In this example, GPAW and HSE06@PBE were used to calculate the band gaps for 21 crystals that contain indium, and the results are collected in the table below. For the geometry, the structures were taken as relaxed earlier with PBE. The column with the mean atomic mass is worked out from the formula and is not an output of the calculations.

| crystal | mean atomic mass (u) | band gap (eV) |
|---|---|---|
| GaIn2BP4 (Pm) | 54.26 | 0.8 |
| AlInP2 (P-4m2) | 50.94 | 2.3 |
| AlInO3 (Imma) | 37.96 | 3.2 |
| Al3GaIn2P3N3 (Cm) | 42.94 | 1.6 |
| AlIn3AsP3 (R3m) | 67.41 | 1.4 |
| ZnIn2Se4 (I-4) | 87.27 | 1.7 |
| InBiF4 (P2_1) | 66.63 | 3.9 |
| YInSiGeO7 (P1) | 37.86 | 4.8 |
| TaInSi2O8 (I-4m2) | 39.99 | 5.6 |
| Al3GaIn2P5N (P31m) | 45.77 | 1.3 |
| AlIn2SbP2 (I-4m2) | 73.39 | 0.9 |
| AlIn4As2P3 (Cm) | 72.90 | 1.0 |
| LiInBr2 (P4/mmm) | 70.39 | 1.7 |
| Al3Ga3In2N8 (Cm) | 39.49 | 2.4 |
| In4Te3S (Cmmm) | 109.27 | 0.5 |
| Al3Ga2In3N8 (P3m1) | 42.31 | 1.5 |
| Al3InSb4 (Pmm2) | 85.35 | 1.4 |
| Ga3InO6 (R3) | 42.00 | 3.4 |
| Al8GaInP10 (Cm) | 35.51 | 2.2 |
| In2TeS (P2/m) | 97.32 | 0.8 |
| AlIn2As3 (Imm2) | 80.23 | 0.7 |

A quick scan shows that the band gap ranges from 0.5 eV for In4Te3S up to 5.6 eV for TaInSi2O8. As a general pattern, the band gap tends to be smaller where the mean atomic mass is higher. Some crystals may not follow it.

Not every pair follows it. Compare ZnIn2Se4 and GaIn2BP4: the mean atomic mass of ZnIn2Se4 is 87.27 u, that of GaIn2BP4 is 54.26 u, but for the band gap we find 1.7 eV for ZnIn2Se4 and 0.8 eV for GaIn2BP4, so the band gap of ZnIn2Se4 is larger. Even with almost the same mean atomic mass, 67.41 u for AlIn3AsP3 and 66.63 u for InBiF4, these two crystals differ clearly in band gap, at 1.4 eV and 3.9 eV.